The table lists volume per atom, transverse speed of sound, minimum optical phonon frequency and bulk modulus for 11 crystals that contain tin. All values are calculated with SevenNet-0 in SevenNet.

| crystal | structure | volume per atom (Å³) | transverse speed of sound (km/s) | min. optical phonon at Γ (cm⁻¹) | bulk modulus (GPa) |
|---|---|---|---|---|---|
| Si2GeSnO8 | P2/m | 9.62 | 5.0 | 143.3 | 243 |
| Zn2SiSnO6 | P2_1/c | 9.95 | 3.9 | 28.2 | 198 |
| Zr2SiSnO8 | Pmmm | 11.83 | 4.0 | -197.9 | 210 |
| SnPbB2O6 | R-3 | 12.48 | 2.6 | 76.1 | 100 |
| In6IrSn2O8 | Fm-3m | 16.68 | 1.7 | 56.5 | 96 |
| Zn3AlAg3Sn | Pm | 18.25 | 1.2 | 35.7 | 66 |
| Mg6ZnSn | P4/mmm | 21.62 | 1.6 | 55.6 | 40 |
| Ca3SnO | Pm-3m | 22.71 | 2.9 | 92.3 | 53 |
| MgSn4Se2S3 | Cm | 25.06 | 1.9 | 24.4 | 45 |
| Si2Sn2Pb | R3m | 30.72 | 1.5 | 19.9 | 48 |
| Sn2PbTe2Se | P3m1 | 32.02 | 1.4 | 11.6 | 39 |

The highest bulk modulus belongs to Si2GeSnO8 at 243 GPa, the lowest bulk modulus to Sn2PbTe2Se at 39 GPa. On the whole, the higher the bulk modulus, the smaller the volume per atom.

An exception is Si2Sn2Pb: its bulk modulus is higher than that of Mg6ZnSn (48 GPa against 40 GPa), yet its volume per atom is larger (30.72 Å³ against 21.62 Å³). The 4 crystals that contain silicon have a mean bulk modulus of 175 GPa, the others 63 GPa.

In this table, a negative phonon frequency stands for an imaginary one, which shows that the structure is unstable as given. These calculations do not show whether all of these crystals can be made. Some exist only on paper.